Here we summarize PBEsol calculations in the unnamed code of the band gap and ionisation energy for 6 films with (010) faces.

```
crystal          crystal structure   film  band gap (eV)  ionisation energy (eV)
Pb2TeSe(010)                  C2/m  4.4 Å           1.24                     4.8
SnPb4TeSe4(010)                R3m  4.3 Å           1.28                     4.7
Li3AlGa2O6(010)                 Cm  9.2 Å           1.98                     6.1
GaHO2(010)                    Pnma  7.4 Å           2.58                     6.7
La2ScInO6(010)              P2_1/c  8.5 Å           2.66                     5.7
ThZrTiO6(010)                   Cm  3.9 Å           3.72                     6.8
```

In this table, ThZrTiO6(010) has the highest ionisation energy, at 6.8 eV, and SnPb4TeSe4(010) the lowest, at 4.7 eV. If you sort the crystals by band gap, the ionisation energy mostly increases along with it, though a few crystals break the pattern. Compare SnPb4TeSe4(010) and Pb2TeSe(010). The band gap is larger for SnPb4TeSe4(010) (1.28 eV against 1.24 eV), but the ionisation energy of SnPb4TeSe4(010) is lower (4.7 eV against 4.8 eV), contrary to the trend.